We calculated the minimum direct gap, electron affinity and ionisation energy of 8 sheets that contain selenium. The method was r2SCAN+D4. The calculations ran in VASP. The crystal structures were relaxed beforehand with r2SCAN+D3(BJ).

```
crystal,form,minimum direct gap (eV),electron affinity (eV),ionisation energy (eV)
BiSbTeSe2,single layer,1.35,4.7,5.79
BiSbTe2Se,2 layers,0.74,4.4,5.14
Sb2Se3,single layer,1.04,4.8,5.57
TeSeO6,2 layers,3.24,6.5,9.55
Bi2TeSe2,2 layers,1.10,4.7,5.83
GaSe,2 layers,2.08,3.6,5.70
In4Se3S,2 layers,1.63,4.4,5.99
Sb4Te3Se3,single layer,1.05,4.5,5.24
```

Crystals with a larger minimum direct gap mostly have a higher ionisation energy as well. An exception is GaSe. Its minimum direct gap of 2.08 eV is larger than the 1.10 eV of Bi2TeSe2. Its ionisation energy of 5.70 eV is lower than the 5.83 eV of Bi2TeSe2. 4 crystals in the table contain antimony. Their mean ionisation energy is 5.44 eV. The mean for the others is 6.77 eV. The ionisation energy ranges from 5.14 eV for BiSbTe2Se to 9.55 eV for TeSeO6.